## The shear modulus, Poisson's ratio and density of crystals that contain iron

The table below lists the shear modulus, Poisson's ratio and density of 15 crystals that contain iron, all calculated with PET-OMat-S in UPET.

```
crystal      structure  shear modulus (GPa)  Poisson's ratio  density (g/cm³)
FePd2Pt           Pmmm                80.39             0.20             13.6
Fe2CoPd           Pmmm                49.58             0.37              9.0
Hf3NbFe8          P3m1                63.18             0.26             10.8
MgFeCuMo          P4mm                50.35             0.32              6.9
MnFeNi9Pd         P4mm                87.00             0.29              9.0
Fe5Co3NiPt        Amm2                49.30             0.36             10.0
Fe2Ni3            Immm                81.81             0.31              8.6
Fe6SiGe2         P-62m                50.46             0.34              7.6
FeCoNiPt          P2/m                89.61             0.30             12.3
Fe5NiTe6         P-3m1                35.80             0.12              8.4
MnFe3Co4B4        Amm2               126.24             0.25              7.9
Fe3Pd4Pt          Pmmm                68.61             0.29             11.5
Fe3NiSb7As          Pm                49.10             0.27              7.9
Al8Fe4CoNi3      Pm-3m               107.75             0.24              6.0
LuFeNiO4           R3m                53.96             0.34              6.8
```

Plotting the Poisson's ratio against the density for these crystals would give a scatter with no clear trend.